Films with (100) faces that contain oxygen: surface energy and mean nearest-neighbour distance

For 8 films with (100) faces that contain oxygen we calculated surface energy and mean nearest-neighbour distance with r2SCAN+D4, using the unnamed plane-wave code, and collected the results in the table.

```
crystal         crystal structure    film  surface energy (J/m²)  mean nearest-neighbour distance (Å)
MgZn4O5(100)                 C2/m  17.4 Å                  2.461                                2.027
Zn2GaNO2(100)              Cmc2_1   4.8 Å                  1.194                                1.895
SrCu2O3(100)                 Pmmn   8.0 Å                  1.090                                1.977
LaBiTeO2(100)                I4mm   6.1 Å                  1.072                                2.446
LaInO(100)                 P4/nmm   8.1 Å                  0.784                                2.534
Ba2Sr2P2O(100)             I4/mmm   4.8 Å                  0.649                                2.776
Ba2Cu2O3(100)                C2/m   6.5 Å                  0.619                                1.970
KAg2AsO4(100)               I-42m   5.9 Å                  0.508                                1.946
```

The highest surface energy in the table belongs to MgZn4O5(100), at 2.461 J/m². At the other end is KAg2AsO4(100), with 0.508 J/m². In this table, the mean nearest-neighbour distance and the surface energy are not related in any clear way.